The table below gives the maximum zone-centre phonon frequency without LO shift, band gap and effective hole mass of 8 crystals that contain oxygen, calculated with PBEsol+D3 in SIESTA. The band gaps given here come from PBEsol+D3, which usually gives smaller values than measurements. It is worth remembering that these calculations do not settle whether the crystals can be made. Several of them may exist only on paper.

| crystal | structure | max. phonon at Γ, no LO shift (cm⁻¹) | band gap (eV) | hole mass (mₑ) |
|---|---|---|---|---|
| BaSrO4 | Cmmm | 924.0 | 2.43 | 2.608 |
| NaClO3 | P2_1/m | 952.3 | 4.68 | 2.352 |
| ZnIn2SnO6 | R3 | 608.0 | 1.02 | 1.983 |
| MgSn3O4 | Amm2 | 560.5 | 0.71 | 0.873 |
| Mg2Zn3O5 | R3m | 650.6 | 1.47 | 0.823 |
| MgSn3O4 | I4mm | 557.6 | 1.21 | 0.744 |
| Ca2ZnCl2O2 | I4/mmm | 630.0 | 2.10 | 0.696 |
| Sr2Sb2S3O2 | C2/m | 611.5 | 0.85 | 0.422 |

As a rule, the crystals with a higher maximum zone-centre phonon frequency without LO shift also have a larger band gap, though the rule is not strict. A counterexample is Sr2Sb2S3O2, which has a higher maximum zone-centre phonon frequency without LO shift than MgSn3O4 (I4mm) (611.5 cm⁻¹ against 557.6 cm⁻¹) and still a band gap that is smaller (0.85 eV against 1.21 eV). Of all the crystals listed, NaClO3 has the highest maximum zone-centre phonon frequency without LO shift (952.3 cm⁻¹) and MgSn3O4 (I4mm) the lowest (557.6 cm⁻¹).